For 9 crystals that contain niobium, the density and volume per atom were computed at the PBE level with Quantum ESPRESSO 7.5. The table gives the results.

```
crystal  structure  density (g/cm³)  volume per atom (Å³)
Ti7NbC4        R3m             4.88                13.511
TaNbO5          Cm             5.90                14.219
TaNbAl4       Imma             6.50                16.260
NbCrC2       P-6m2             7.02                 9.996
NbWO4         Cmmm             8.10                11.647
Nb2RuN3      P-62m             8.61                10.572
Nb7Co6        R-3m             8.96                14.316
HfNb5N6       Cmmm             9.17                10.972
NbW         P4/nmm            13.52                16.999
```

The volume per atom spans from 9.996 Å³ for NbCrC2 to 16.999 Å³ for NbW. Knowing the density of a crystal here says little about its volume per atom. In g/cm³, density is 1.6605 times the mean atomic mass in u divided by the volume per atom in Å³.

Because PBE usually overestimates volumes slightly, the densities it gives tend to be slightly low.